Table of density, formation energy, maximum atomic spin moment and mean nearest-neighbour distance for crystals of three elements

Below are 7 crystals of three elements with their density, formation energy, maximum atomic spin moment and mean nearest-neighbour distance. Every value comes from a PBEsol calculation in VASP.

```
crystal    structure  density (g/cm³)  formation energy (eV/atom)  max. spin moment of an atom (μB)  mean nearest-neighbour distance (Å)
TiAlO3           R3c             4.31                      -2.953                              0.88                                1.899
Cr2CdTe4      spinel             6.37                      -0.189                              3.00                                2.722
CaFe4Sb12       Im-3             7.69                      -0.218                              0.53                                2.569
Al2Co3Rh3      P-6m2             9.01                      -0.281                              1.39                                2.558
InFe2Rh3       P-3m1            10.49                      -0.089                              3.15                                2.575
Cr2Pd5Pt      I4/mmm            12.23                      -0.091                              2.67                                2.712
Mn2PdIr         C2/m            12.62                      -0.030                              3.07                                2.604
```

In general, the formation energy is higher where the mean nearest-neighbour distance is larger, though not in every case. The tendency does not hold for Cr2CdTe4 and InFe2Rh3. The mean nearest-neighbour distance of Cr2CdTe4 is larger (2.722 Å against 2.575 Å), but its formation energy is lower (-0.189 eV/atom against -0.089 eV/atom).